# Crystals of space group Pmn2_1: calculated band gaps

Calculated values of the band gaps for 7 crystals of space group Pmn2_1 are summarized below. The calculations used PBEsol as implemented in Elk. Only the mean atomic mass is not a computed quantity here, as it is determined by the formula.

```
crystal   band gap (eV)  mean atomic mass (u)
GaInS2             1.19                 62.17
OsSnSe             0.56                129.30
In2TeS             0.55                 97.32
OsSnTe             0.51                145.51
OsSnS              0.47                113.67
NiIrSiGe           0.00                 87.91
NiPtSiGe           0.00                 88.62
```

No systematic connection between the band gap and the mean atomic mass is apparent in these results. Along OsSnS 0.47 eV, OsSnSe 0.56 eV, OsSnTe 0.51 eV, where a single element moves down its group, the band gap neither rises nor falls consistently. Averaged over the 3 crystals that contain sulfur, the band gap is 0.74 eV. For the remaining crystals, the average is 0.27 eV. Measured band gaps are usually larger than those calculated with PBEsol.